### Crystals that contain indium: computed volume per atom and density

Using the unnamed code at the LDA level, we obtain the volume per atom and density of 9 crystals that contain indium, listed in the table. Unlike the other columns, the mean atomic mass results from the formula alone.

```
crystal    structure  volume per atom (Å³)  density (g/cm³)  mean atomic mass (u)
Al3InN4           Cm                  11.3              4.6                  31.5
InP               P1                  25.1              4.8                  72.9
InF3            R-3c                  13.6              5.3                  43.0
InSe        P6_3/mmc                  28.0              5.7                  96.9
InGaZnO4         R3m                  11.3              6.6                  44.8
In3Sb     Cu3Au type                  25.5              7.6                 116.6
InSb3          Fm-3m                  25.3              7.9                 120.0
ScInCu4        F-43m                  13.6              8.4                  69.0
In2Bi          P-6m2                  27.1              8.9                 146.2
```

The density is highest for In2Bi, at 8.9 g/cm³, and lowest for Al3InN4, at 4.6 g/cm³. Crystals with a higher mean atomic mass mostly have a higher density as well. InP departs from this tendency. Its mean atomic mass is higher than that of InGaZnO4 (72.9 u against 44.8 u), but its density is lower (4.8 g/cm³ against 6.6 g/cm³). Although InP has the heavier atoms, its density is lower than that of InGaZnO4. Each atom in InP occupies 25.1 Å³, compared with 11.3 Å³ in InGaZnO4, and this larger volume outweighs the extra mass. A further exception appears for InSe and ScInCu4. Although InSe has the higher mean atomic mass, with 96.9 u against 69.0 u for ScInCu4, the calculation gives InSe a density of 5.7 g/cm³, which is lower than the 8.4 g/cm³ of ScInCu4. The crystal InSe is less dense than ScInCu4 even though its atoms are heavier. The reason is that they take up more room, 28.0 Å³ per atom against 13.6 Å³, and density is the mean atomic mass divided by the volume per atom.